Each row gives density of states at the Fermi level and mean nearest-neighbour distance for one of 16 crystals of space group P4/mmm that contain oxygen. The numbers were calculated with PBEsol, using VASP.

```
crystal	DOS at the Fermi level (states/eV per atom)	mean nearest-neighbour distance (Å)
BaSrMn2O6	0.343	2.069
BaSrV2O6	0.348	2.077
ZnFeO2	0.612	2.114
La2ScTiO6	0.426	2.132
La2TiInO6	0.467	2.132
Sr2ZrRuO6	0.409	2.150
Sc2SnPbO6	0.637	2.151
BaSrW2O6	0.316	2.159
BaSrNb2O6	0.247	2.183
Sr2ZrNbO6	0.211	2.193
ZrNbPb2O6	0.394	2.198
Ba2HfNbO6	0.235	2.221
Ba2ZrNbO6	0.216	2.223
TaPb2BiO6	0.194	2.224
NbPb2BiO6	0.210	2.224
BaSnSO2	0.130	2.367
```

The highest density of states at the Fermi level in the table belongs to Sc2SnPbO6, at 0.637 states/eV per atom. The lowest belongs to BaSnSO2, at 0.130 states/eV per atom. The mean nearest-neighbour distance and the density of states at the Fermi level tend to move in opposite directions.

The tendency does not hold for Sc2SnPbO6 compared with BaSrMn2O6. Sc2SnPbO6 has the larger mean nearest-neighbour distance, 2.151 Å against 2.069 Å. Its density of states at the Fermi level of 0.637 states/eV per atom is still higher than the 0.343 states/eV per atom of BaSrMn2O6. Averaged over the 6 crystals that contain niobium, the density of states at the Fermi level is 0.252 states/eV per atom. For the rest it is 0.388 states/eV per atom. The mean nearest-neighbour distance of Sr2ZrRuO6 (2.150 Å) is close to that of Sc2SnPbO6 (2.151 Å). The density of states at the Fermi level, however, is 0.409 states/eV per atom for Sr2ZrRuO6 and 0.637 states/eV per atom for Sc2SnPbO6.